## Computed electron affinity, band gap and ionisation energy of sheets that contain selenium

This log entry collects the electron affinity, band gap and ionisation energy of 13 sheets that contain selenium, calculated at the optB88-vdW level in CP2K 2026.2.

| crystal | form | electron affinity (eV) | band gap (eV) | ionisation energy (eV) |
|---|---|---|---|---|
| Ge2SeS | single layer | 3.5 | 1.6 | 5.145 |
| W3Se4S2 | single layer | 3.7 | 1.6 | 5.344 |
| WSe2 | 2 layers | 3.8 | 1.4 | 5.211 |
| GaSe | single layer | 4.3 | 1.7 | 6.062 |
| PtSe2 | single layer | 4.5 | 1.3 | 5.827 |
| PtSnSe4 | 3 layers | 5.0 | 0.5 | 5.553 |
| Sb2Se3 | turned 180°, Se over a deeper Se | 5.1 | 0.4 | 5.533 |
| HfSe2 | 4 layers | 5.2 | 0.6 | 5.841 |
| PtSeS | 4 layers | 5.2 | 0.3 | 5.550 |
| Bi2Se3 | single layer | 5.2 | 0.9 | 6.160 |
| BiSb3Se6 | single layer | 5.2 | 0.7 | 5.935 |
| HfSeS | 3 layers | 5.4 | 0.7 | 6.092 |
| ZrHfSnSe6 | single layer | 5.6 | 0.4 | 6.031 |

Range of band gap: from 0.3 eV for PtSeS up to 1.7 eV for GaSe. Set side by side, electron affinity and band gap mostly run against each other, a larger electron affinity going with a smaller band gap. An exception is HfSeS against Sb2Se3. Its electron affinity is larger (5.4 eV against 5.1 eV), yet its band gap is larger (0.7 eV against 0.4 eV).